The table lists 11 germanium vacancies in crystals that contain germanium with their outward shift of the neighbours and maximum shift of a host atom. We calculate all values with PBE in GPAW.

```
crystal    crystal structure                                        defect  mean outward shift of neighbours (Å)  max. shift of a host atom (Å)
GeSe                       –           Ge vacancy, sheet, cell of 35 atoms                                 0.160                           0.22
CdGeAsN                 P3m1                  Ge vacancy, cell of 35 atoms                                 0.395                           0.40
SiGe3                   C2/m    Ge vacancy (site 6 of 6), cell of 31 atoms                                −0.177                           0.41
Si3Ge13                   Cm  Ge vacancy (site 12 of 13), cell of 31 atoms                                −0.609                           2.24
Si2GeN4                   Pm    Ge vacancy (site 2 of 2), cell of 27 atoms                                 0.039                           0.09
SiGe                      Pm    Ge vacancy (site 1 of 8), cell of 31 atoms                                −0.110                           0.42
SiGe5                 P6_3mc    Ge vacancy (site 2 of 5), cell of 35 atoms                                −0.370                           0.44
GeS2                   I-42d                  Ge vacancy, cell of 23 atoms                                −0.661                           0.95
Si4Ge4SnC                 Cm    Ge vacancy (site 1 of 4), cell of 29 atoms                                −0.390                           0.64
SiGe3O8                 P2/m    Ge vacancy (site 2 of 2), cell of 47 atoms                                 0.060                           0.08
Si5Ge7                    Cm    Ge vacancy (site 2 of 7), cell of 23 atoms                                −0.090                           0.34
```

The maximum shift of a host atom ranges from 0.08 Å for the Ge vacancy in SiGe3O8 to 2.24 Å for the Ge vacancy in Si3Ge13. As a rule, a larger outward shift of the neighbours comes with a smaller maximum shift of a host atom. The rule is a tendency, not a law. An exception is the Ge vacancy in CdGeAsN against the Ge vacancy in Si2GeN4. Its outward shift of the neighbours is larger (0.395 Å against 0.039 Å), yet its maximum shift of a host atom is larger (0.40 Å against 0.09 Å).